Calculations with SevenNet-0 in SevenNet 0.13.0 provided the elastic constant C13 and shear modulus of the 14 crystals of space group R-3m collected in the following table.

```
crystal	C13 (GPa)	shear modulus (GPa)
Ta8C5	223.9	94
Zr3NbO8	179.2	88
Nb2Co3Mo	170.8	59
Nb7Pt6	168.1	24
Al4Ni2PtRu	138.7	32
Zr2SN	123.5	57
AlAu	110.5	16
MgGeN2	81.6	94
Zn6As3P	47.2	15
ScAuTe2	40.7	12
NaInF4	34.1	22
NaSbSe2	25.3	17
TlBiTe2	20.1	12
Na2V3Cl8	13.2	7
```

On average, the shear modulus is 15 GPa for the 3 crystals that contain sodium and 46 GPa for the others. Crystals with a higher shear modulus generally have a higher elastic constant C13 as well, although the relation is not strict. One deviation concerns MgGeN2 and Nb7Pt6. The shear modulus is higher for MgGeN2, at 94 GPa against 24 GPa, but the elastic constant C13 of MgGeN2, 81.6 GPa, is lower than that of Nb7Pt6, 168.1 GPa.